For 10 crystals that contain lead, the density of states near the Fermi level, net spin moment per atom and degree of spin polarisation near the Fermi level were calculated with PBE using CP2K 2026.2 and are given below. Mean atomic masses are obtained from the chemical formula, not from the calculations.

| crystal | structure | DOS within 0.2 eV of the Fermi level (states/eV per atom) | mean atomic mass (u) | net moment per atom (μB) | degree of spin polarisation (%) |
|---|---|---|---|---|---|
| CoPb2TeO6 | Fm-3m | 0.631 | 69.69 | 0.300 | 98.98 |
| CaFe2PbO6 | P4/mmm | 0.206 | 45.50 | 0.738 | 17.84 |
| Ti3Pb3S2O2 | C2 | 0.537 | 86.13 | 0.118 | 1.96 |
| TiVPb2O6 | P4/mmm | 0.205 | 60.92 | 0.100 | 95.01 |
| VPbO3 | cubic perovskite | 0.368 | 61.23 | 0.186 | 68.27 |
| TaRuPb2O6 | Fm-3m | 0.337 | 79.24 | 0.093 | 75.24 |
| BaSrRuPbO6 | I-4 | 0.230 | 62.92 | 0.234 | 27.06 |
| Co3PbN | Pm-3m | 0.563 | 79.60 | 0.790 | 40.69 |
| HfRuPb2O6 | C2/m | 0.306 | 79.00 | 0.199 | 98.65 |
| ZrFePb2O6 | Fm-3m | 0.368 | 65.75 | 0.200 | 99.97 |

The highest density of states near the Fermi level belongs to CoPb2TeO6 (0.631 states/eV per atom). The lowest belongs to TiVPb2O6 (0.205 states/eV per atom). As a tendency, the density of states near the Fermi level is higher for the crystals with a higher mean atomic mass.

HfRuPb2O6 does not follow this tendency: its mean atomic mass is higher than that of VPbO3 (79.00 u compared with 61.23 u), yet its density of states near the Fermi level is lower (0.306 states/eV per atom compared with 0.368 states/eV per atom). Another case is Ti3Pb3S2O2, whose mean atomic mass (86.13 u) is higher than that of CoPb2TeO6 (69.69 u), while its density of states near the Fermi level (0.537 states/eV per atom) is lower than that of CoPb2TeO6 (0.631 states/eV per atom). The mean atomic mass hardly distinguishes Co3PbN from HfRuPb2O6, at 79.60 u and 79.00 u. The density of states near the Fermi level, at 0.563 states/eV per atom and 0.306 states/eV per atom, does.